## Table of minimum direct gap and effective electron mass: crystals of space group C2/m that contain oxygen

This memo covers 12 crystals of space group C2/m that contain oxygen. Their minimum direct gap and effective electron mass were calculated with SIESTA using LDA, and the results are tabulated below. Before these calculations, all structures had been relaxed using PBEsol.

\begin{tabular}{lrr}
\hline
crystal & minimum direct gap (eV) & electron mass (mₑ) \\
\hline
Zr3Hf2O10 & 3.595 & 0.806 \\
Li3Al2GaO6 & 5.314 & 0.542 \\
Y2Si2O7 & 4.778 & 0.530 \\
Si3GeO8 & 3.680 & 0.509 \\
Li2AlGaO4 & 5.003 & 0.478 \\
Li2ScGaO4 & 3.799 & 0.474 \\
Al4SiO8 & 4.514 & 0.401 \\
Li2GaInO4 & 3.039 & 0.357 \\
Al2Ga2GeO8 & 2.921 & 0.336 \\
MgGeO3 & 2.473 & 0.306 \\
Mg3Zn2O5 & 2.992 & 0.288 \\
ZnSnO3 & 1.498 & 0.214 \\
\hline
\end{tabular}

Crystals whose effective electron mass is larger mostly show a larger minimum direct gap as well. This does not hold for every pair. Zr3Hf2O10 has the larger effective electron mass (0.806 mₑ against 0.478 mₑ for Li2AlGaO4), yet its minimum direct gap is smaller: 3.595 eV against 5.003 eV. At the top of the range for effective electron mass is Zr3Hf2O10, with 0.806 mₑ. At the bottom is ZnSnO3, with 0.214 mₑ.